For each of 10 point defects in crystals that contain gallium, the table gives maximum gap near the Fermi level, distance to the site's neighbours and change in volume per atom. These are LDA results obtained with CP2K.

\begin{tabular}{lrrrrr}
\hline
crystal & crystal structure & defect & max. gap near the Fermi level (eV) & mean distance to neighbours (Å) & change in volume (\%) \\
\hline
GaIn2P3 & P3m1 & Ge-doped, cell of 24 atoms & 0.5 & 2.37 & -1.1 \\
GaAlP2 & Pm & 25\% Zn & 1.2 & 2.33 & -0.7 \\
AlGa3P4 & P3m1 & 8.33\% Si & 1.0 & 2.27 & -0.4 \\
AlGa2In3N6 & P3m1 & O-doped, cell of 48 atoms & 0.2 & 2.11 & 0.3 \\
AlGaIn2P4 & P-4m2 & 25\% Sn & 1.1 & 2.52 & 0.4 \\
GaP & zinc blende & As-doped, cell of 32 atoms & 1.4 & 2.41 & 0.7 \\
AlGa2N3 & Immm & 6.67\% C & 0.7 & 2.07 & 0.9 \\
Al3GaIn2Sb6 & Cm & 5.56\% Te & 0.4 & 2.82 & 1.0 \\
Ga2AsP & P-4m2 & 12.5\% Hg & 0.3 & 2.49 & 2.4 \\
GaAlN2 & P3m1 & 25\% Sn & 1.0 & 2.17 & 5.0 \\
\hline
\end{tabular}

The largest maximum gap near the Fermi level belongs to As-doped GaP, at 1.4 eV. The smallest belongs to O-doped AlGa2In3N6, at 0.2 eV. The data show no clear dependence of change in volume per atom on maximum gap near the Fermi level. Crystals that contain indium (4 of them) average 0.6 eV in maximum gap near the Fermi level. The remaining crystals average 0.9 eV.